Computed formation energy and volume per atom of selected crystals that contain holmium

For 17 crystals that contain holmium, the formation energy and volume per atom were calculated with PBE using VASP, and the results are given below. The mean atomic mass in the table is not a calculated result but follows directly from the formula.

```
crystal	structure	formation energy (eV/atom)	mean atomic mass (u)	volume per atom (Å³)
Ho2Co6Rh6P7	P-3	-0.837	72.3	13.46
Ho2MnGa10	I4/mmm	-0.275	83.2	19.16
Ho2Mn3Os	Ama2	-0.110	114.2	17.11
HoNi10Si2	P4/nmm	-0.444	62.2	11.91
Ho5Fe2C7	Cmmm	-0.257	72.9	13.43
Ho3MnCrSe7	P6_3	-1.520	96.2	23.72
Ho3Sc3MnP4	P6_3mc	-1.021	73.5	19.60
Ho2Ga12Ni	P4/nbm	-0.347	81.7	18.45
Ho2Co2Pb	P4/mbm	-0.251	131.0	20.32
Ho6GaCo2	Immm	-0.304	130.8	23.72
Ho2YMn2Si3	Cmcm	-0.640	76.6	19.03
Ho4Fe4Si7	I4/mmm	-0.615	72.0	15.74
HoNi10Mo2	Immm	-0.155	72.6	12.65
Ho7In13Ni4	P4/m	-0.387	120.1	23.18
Ho2Ga3Co	P6_3/mmc	-0.528	99.7	18.14
HoMn4Ni8	Fmm2	-0.133	65.7	12.54
Ho4Ni2Pt5Si2	Pbam	-0.975	139.1	17.71
```

Ho5Fe2C7 and Ho3Sc3MnP4 have nearly the same mean atomic mass (72.9 u and 73.5 u) but clearly different volumes per atom (13.43 Å³ and 19.60 Å³). The mean atomic mass and the volume per atom tend to rise together: a higher mean atomic mass usually goes with a larger volume per atom. Ho2Mn3Os goes against this tendency: its mean atomic mass is higher than that of Ho3Sc3MnP4 (114.2 u against 73.5 u), yet its volume per atom is smaller (17.11 Å³ against 19.60 Å³).